## Data set of crystals of space group I4/m: lattice parameter c, density and volume per atom

Here you will find 9 crystals of space group I4/m, each with its lattice parameter c, density and volume per atom. None of these values are measured. They come from r2SCAN+SOC calculations run in the unnamed plane-wave code.

```
crystal   c (Å)  density (g/cm³)  volume per atom (Å³)
Zr5Se4   3.6621            6.408                 22.23
Hf5Se4   3.5132           10.543                 21.15
Ta4W     3.2549           17.138                 17.59
TaAg4    4.1798           11.895                 17.10
TaPt4    3.9265           20.531                 15.55
ZrO2     4.0011            4.731                 14.42
HfO2     3.9853            8.214                 14.18
Ta4NbC4  4.4729           13.138                 12.14
HfTi4N4  4.2209            7.179                 10.95
```

Ta4NbC4 has the largest lattice parameter c in the table, at 4.4729 Å. The smallest lattice parameter c belongs to Ta4W, at 3.2549 Å. The lattice parameter c and the volume per atom mostly move in opposite directions: a larger lattice parameter c usually comes with a smaller volume per atom. Compare Zr5Se4 with Ta4W. Although Zr5Se4 has the larger lattice parameter c (3.6621 Å, against 3.2549 Å), its volume per atom of 22.23 Å³ is larger than the 17.59 Å³ of Ta4W. Likewise, the lattice parameter c of TaAg4 (4.1798 Å) is larger than the lattice parameter c of HfO2 (3.9853 Å), whereas the volume per atom of TaAg4 (17.10 Å³) is larger than that of HfO2 (14.18 Å³). The lattice parameter c is almost the same for TaAg4 (4.1798 Å) and HfTi4N4 (4.2209 Å), yet the volume per atom differs clearly, 17.10 Å³ against 10.95 Å³.